The following table gives calculated values for the band gap, ionisation energy and electron affinity of 19 films with (110) faces. The calculations were carried out in GPAW with PBE.

| crystal | crystal structure | film | band gap (eV) | ionisation energy (eV) | electron affinity (eV) |
|---|---|---|---|---|---|
| FeSbO4(110) | I4_1md | 9.4 Å | 0.15 | 6.08 | 5.930 |
| NaFeF3(110) | Cmcm | 12.1 Å | 0.26 | 3.91 | 3.651 |
| Ga3B2N5(110) | – | 8 Å, B at the surface | 1.01 | 5.97 | 4.964 |
| AlP(110) | zinc blende | 9.7 Å | 1.05 | 5.72 | 4.668 |
| PbSnS2(110) | Pmc2_1 | 8.9 Å | 1.30 | 4.69 | 3.391 |
| Zn2TeSe(110) | – | 9 Å, Se at the surface | 1.33 | 5.44 | 4.112 |
| CdTe(110) | – | 9 Å, Te at the surface | 1.37 | 5.30 | 3.929 |
| Pb3SeS2(110) | I4/mmm | 6.1 Å | 1.38 | 4.45 | 3.070 |
| SiC(110) | zinc blende | 10.8 Å, H-capped | 1.81 | 5.07 | 3.260 |
| Ba2ZnMoO6(110) | Fm-3m | 11.6 Å | 1.90 | 5.42 | 3.520 |
| Na2Te(110) | antifluorite | 12.9 Å | 1.97 | 4.63 | 2.660 |
| C(110) | diamond | 8.8 Å, H-capped | 2.12 | 3.13 | 1.014 |
| Si2Sn(110) | Imma | 5.8 Å, H-capped | 2.15 | 5.22 | 3.076 |
| SnC(110) | zinc blende | 5.4 Å, H-capped | 2.35 | 4.72 | 2.367 |
| SiS2(110) | – | 10 Å, S at the surface | 2.45 | 6.75 | 4.304 |
| LiGaS2(110) | I-42d | 4.0 Å | 3.11 | 6.46 | 3.348 |
| LiH(110) | rock salt | 5.7 Å | 3.34 | 4.32 | 0.984 |
| ZnF2(110) | rutile | 6.8 Å | 3.37 | 8.49 | 5.118 |
| KCl(110) | – | 11 Å, K at the surface | 4.30 | 5.77 | 1.476 |

In most cases, a crystal whose ionisation energy is higher also has an electron affinity that is larger. Not every crystal fits this picture. For KCl(110) the ionisation energy is 5.77 eV, which is higher than the 3.91 eV of NaFeF3(110), but for NaFeF3(110) the electron affinity is 3.651 eV, and that of KCl(110), 1.476 eV, is smaller.

LiGaS2(110) and Zn2TeSe(110) likewise do not follow the pattern. Of the two, LiGaS2(110) has the higher ionisation energy (6.46 eV, compared with 5.44 eV for Zn2TeSe(110)). Its electron affinity, however, is smaller, with 3.348 eV for LiGaS2(110) and 4.112 eV for Zn2TeSe(110). Averaged over the 3 crystals that contain zinc, the ionisation energy comes to 6.45 eV, compared with 5.14 eV for the others.